**Phosphorus-doped crystals: gap between filled and empty levels and change in volume per atom**

Below you'll find gap between filled and empty levels and change in volume per atom for 10 phosphorus-doped crystals. These are calculated values. I used the unnamed code with r2SCAN.

| crystal | crystal structure | defect | gap between filled and empty levels (eV) | change in volume (%) |
|---|---|---|---|---|
| SrWO4 | I4_1/a | P-doped, cell of 24 atoms | 0.8 | 6.57 |
| ZnCd6Se3S4 | R3m | P-doped, cell of 42 atoms | 0.0 | 0.02 |
| ZnHgSeS | Pmm2 | P-doped, cell of 32 atoms | 0.0 | −1.00 |
| BaBiO3 | R-3 | P-doped, cell of 30 atoms | 0.0 | 3.40 |
| SiGe3 | C2/m | P-doped, cell of 48 atoms | 0.0 | 0.23 |
| WMo2Si6 | C222 | P-doped, cell of 36 atoms | 0.0 | 0.09 |
| Cd2Hg3Te3Se2 | Cm | P-doped, cell of 30 atoms | 0.0 | −1.30 |
| Y2TaNbO8 | C2 | P-doped, cell of 24 atoms | 0.9 | 7.07 |
| MgGeO3 | R-3 | P-doped, cell of 40 atoms | 1.5 | 4.68 |
| BeO | wurtzite | P-doped, cell of 72 atoms | 0.0 | 3.16 |

Change in volume per atom and gap between filled and empty levels tend to go together. Where the change in volume per atom is larger, the gap between filled and empty levels is usually larger too. It doesn't hold for every pair. P-doped SrWO4 has a change in volume per atom of 6.57 % and P-doped MgGeO3 one of 4.68 %. Still, the gap between filled and empty levels of P-doped SrWO4 (0.8 eV) is smaller than that of P-doped MgGeO3 (1.5 eV). Of these crystals, 5 contain oxygen. Their mean change in volume per atom is 4.98 %, against −0.39 % for the rest. For change in volume per atom, P-doped Y2TaNbO8 is at the top with 7.07 %. P-doped Cd2Hg3Te3Se2 is at the bottom with −1.30 %.